## Computed values of mean nearest-neighbour distance and formation energy for crystals that contain indium

The following table contains mean nearest-neighbour distance and formation energy for 8 crystals that contain indium. The values were calculated with VASP 6.6.1 at the revTPSS level. The column of mean atomic masses is taken from the formulas and does not stem from the calculations.

| crystal | mean atomic mass (u) | mean nearest-neighbour distance (Å) | formation energy (eV/atom) |
|---|---|---|---|
| InSb (Immm) | 118.29 | 3.0147 | -0.0288 |
| AlGaInSb3 (P3m1) | 96.13 | 2.6892 | -0.0553 |
| ScInAg2 (Heusler) | 93.88 | 2.8960 | -0.3477 |
| Al2In2SbAs2P (Pmm2) | 73.27 | 2.5118 | -0.2266 |
| AlGaInAs3 (P3m1) | 72.72 | 2.4829 | -0.2847 |
| GaInN2 (P3m1) | 53.14 | 2.0034 | -0.1071 |
| AlGaInP3 (P3m1) | 50.74 | 2.3940 | -0.3419 |
| YSc3In4N8 (P3m1) | 49.69 | 2.1501 | -0.7468 |

Of all entries, the formation energy is highest for InSb (-0.0288 eV/atom) and lowest for YSc3In4N8 (-0.7468 eV/atom). Crystals with a higher formation energy tend to have a higher mean atomic mass as well. An exception is formed by GaInN2 and ScInAg2: the formation energy of GaInN2 (-0.1071 eV/atom) is higher than that of ScInAg2 (-0.3477 eV/atom), yet its mean atomic mass (53.14 u) is lower than that of ScInAg2 (93.88 u). The mean formation energy amounts to -0.1036 eV/atom among the 3 crystals that contain antimony and to -0.3656 eV/atom among the rest.